This table summarises the elastic constant C44 and shear modulus of 16 crystals of four elements. The values are not measured but were calculated with PET-OMat-S+D3(BJ) in UPET.

| crystal | C44 (GPa) | shear modulus (GPa) |
|---|---|---|
| SiGeSn4C4 (I-4) | 99.22 | 77.02 |
| Sc2GaIn2N5 (R3m) | 88.10 | 98.13 |
| Y2ScGaN4 (R3m) | 78.75 | 74.20 |
| TaNb2AsO10 (P-4) | 40.42 | 45.34 |
| ZnCu2GeSe4 (I-4) | 38.42 | 27.19 |
| Al2Ga2InP5 (R3m) | 37.77 | 43.24 |
| ScAsTeSe2 (R3m) | 37.67 | 29.14 |
| CaMg2BiP (P3m1) | 36.73 | 30.88 |
| MgCdSn2As4 (I-4) | 29.09 | 20.70 |
| Al2GaSb2As (P3m1) | 27.33 | 31.28 |
| MnBi2Te2Se2 (R-3m) | 21.44 | 18.15 |
| AlInSbAs (P3m1) | 20.30 | 25.19 |
| AlInCu2O4 (R-3m) | 18.41 | 43.07 |
| In8Te2Se3S3 (P3m1) | 10.94 | 14.98 |
| Al2In2Se3S (P3m1) | 10.04 | 17.53 |
| Na2SbNO6 (R32) | 7.63 | 10.07 |

As a rule, though with some exceptions, the crystals with a higher elastic constant C44 are also those with a higher shear modulus. One departure concerns ZnCu2GeSe4 and AlInCu2O4. With an elastic constant C44 of 38.42 GPa, ZnCu2GeSe4 exceeds AlInCu2O4 (18.41 GPa), while its shear modulus, at 27.19 GPa, is lower than that of AlInCu2O4, at 43.07 GPa. Another such case is that of ScAsTeSe2 and Al2GaSb2As. The elastic constant C44 of ScAsTeSe2, 37.67 GPa, is higher than that of Al2GaSb2As, 27.33 GPa, whereas the shear modulus of ScAsTeSe2 (29.14 GPa) is lower than that of Al2GaSb2As (31.28 GPa).